We look at the volume per atom, formation energy and minimum direct gap of 15 crystals of space group P2_1. The numbers are calculated, not measured. The method is PBEsol, and the program is VASP.

```
crystal	volume per atom (Å³)	formation energy (eV/atom)	minimum direct gap (eV)
LaNbO4	12.887	-3.183	3.487
TaAlO4	9.812	-2.949	3.057
AlPO4	15.904	-2.727	5.571
ZrNbNO3	11.159	-2.691	2.609
TiNbNO3	10.114	-2.500	2.189
TiGeO4	18.642	-2.361	4.035
SiCO4	9.893	-1.879	6.269
CrWO6	12.951	-1.874	1.257
Li2H2SeO5	11.237	-1.398	4.163
Na5AlSe2S2	23.481	-1.106	2.388
AlInAsN3	12.977	-0.240	1.388
GaAsP2Se6	23.735	-0.070	0.443
Pt2PN3	10.802	0.052	0.566
Ge5Sn	21.936	0.110	0.224
Ge2PN3	11.960	0.206	1.344
```

The formation energy is highest for Ge2PN3 (0.206 eV/atom). It is lowest for LaNbO4 (-3.183 eV/atom). A higher formation energy usually means a smaller minimum direct gap in this table. The link is a tendency, not an exact one.

SiCO4 and TaAlO4 do not fit the tendency. SiCO4 has a higher formation energy (-1.879 eV/atom, against -2.949 eV/atom for TaAlO4). Its minimum direct gap is larger all the same (6.269 eV, against 3.057 eV). The 9 crystals that contain oxygen have a mean formation energy of -2.396 eV/atom. The others have a mean of -0.175 eV/atom.